Calculated work function and surface energy for films with (100) faces

The values in the following table are the work function and surface energy of 11 films with (100) faces. I obtained them from r2SCAN calculations carried out in the unnamed plane-wave code.

```
crystal          crystal structure    film  work function (eV)  surface energy (J/m²)
Sr2As(100)                  I4/mmm   4.8 Å               2.152                  0.313
Th2Ga(100)                  I4/mcm  11.2 Å               2.800                  1.544
BaAl4(100)                  I4/mmm  13.6 Å               3.441                  0.835
LaNiSi(100)                 I4_1md   6.3 Å               3.441                  1.419
Al2Pt(100)                  I4/mcm  12.2 Å               4.093                  1.494
TiNiGe2(100)                Pmn2_1   9.8 Å               4.360                  1.160
HfSi4C5(100)                   I-4   3.5 Å               4.449                  2.803
SiC(100)                      C2/m   5.0 Å               4.508                  1.910
Ti2NiIrGe2(100)             Pmn2_1   7.7 Å               4.513                  2.168
WGe2(100)                   I4/mmm   8.3 Å               4.848                  2.041
Cu5Ir(100)                    C2/m  18.8 Å               5.022                  1.716
```

A higher surface energy mostly goes with a larger work function in this table. The tendency does not hold for HfSi4C5(100) and Cu5Ir(100): with 2.803 J/m² the surface energy of HfSi4C5(100) is higher than the 1.716 J/m² of Cu5Ir(100), while the work function of HfSi4C5(100), 4.449 eV, is smaller than that of Cu5Ir(100), 5.022 eV. Taking only the 3 crystals that contain germanium, I get a mean work function of 4.574 eV. For the rest the mean is 3.738 eV. I find the largest work function for Cu5Ir(100) and the smallest for Sr2As(100), at 5.022 eV and 2.152 eV respectively.